Single layers, calculated mean nearest-neighbour distance, work function and band gap

The table below lists the mean nearest-neighbour distance, work function and band gap of 9 single layers, calculated at the PBEsol level with VASP.

| crystal | mean nearest-neighbour distance (Å) | work function (eV) | band gap (eV) |
|---|---|---|---|
| LaNdI4 | 3.315 | 3.8 | 0.000 |
| Ta3Br8 | 2.604 | 4.0 | 0.000 |
| MoGeO3 | 1.929 | 4.9 | 0.000 |
| ReW2MoO8 | 2.028 | 4.9 | 0.000 |
| Zr2TeSe3 | 2.701 | 5.1 | 0.000 |
| Zr2WSnSe8 | 2.592 | 5.2 | 0.000 |
| GaSbTeSe2 | 2.750 | 5.3 | 0.000 |
| HfTiSe4 | 2.572 | 5.3 | 0.000 |
| NbW2S6 | 2.404 | 5.8 | 0.000 |

No clear trend links mean nearest-neighbour distance with work function across these crystals. At the top of the range for mean nearest-neighbour distance is LaNdI4, with 3.315 Å. At the bottom is MoGeO3, with 1.929 Å.